Below are 8 nitrogen vacancies with their defect formation energy, maximum atomic spin moment and maximum gap near the Fermi level. Each value was calculated in GPAW 26.7.0 with PBEsol.

| crystal | crystal structure | defect | defect formation energy (eV) | max. spin moment of an atom (μB) | max. gap near the Fermi level (eV) |
|---|---|---|---|---|---|
| ZnSiN2 | P3m1 | N vacancy (next to 1 Si), −0.75% biaxial strain in the (0001) plane, cell of 35 atoms | 1.6 | 0.14 | 0.5 |
| V3Al3N8 | Pm | N vacancy (site 5 of 8), cell of 27 atoms | 2.5 | 0.46 | 0.6 |
| Si3Ge3N8 | R3 | N vacancy (next to 3 Si), cell of 27 atoms | 5.2 | 0.10 | 1.7 |
| ScAl5N6 | Cm | N vacancy (site 1 of 6), cell of 35 atoms | 5.0 | 0.18 | 1.8 |
| Mg4Si3SnN8 | P-4 | N vacancy (next to 1 Si), cell of 31 atoms | 3.4 | 0.16 | 1.9 |
| Al5InN6 | R3 | N vacancy (site 4 of 4), cell of 23 atoms | 5.8 | 0.06 | 2.3 |
| AlN | wurtzite | N vacancy, cell of 35 atoms | 3.1 | 0.05 | 2.7 |
| BN | Cmc2_1 | N vacancy, −3% biaxial strain in the (10-10) plane, cell of 31 atoms | 7.6 | 0.09 | 3.4 |

In most cases, the defect formation energy is higher where the maximum gap near the Fermi level is larger. This is a tendency, not a rule. The N vacancy in AlN is an exception. Its maximum gap near the Fermi level is larger than that of the N vacancy in Si3Ge3N8 (2.7 eV against 1.7 eV). Yet its defect formation energy is lower: 3.1 eV against 5.2 eV. The N vacancy in BN has the largest maximum gap near the Fermi level in the table, 3.4 eV. The N vacancy in ZnSiN2 has the smallest maximum gap near the Fermi level, 0.5 eV. The defects are neutral. Their energies are for atoms exchanged with the pure elements.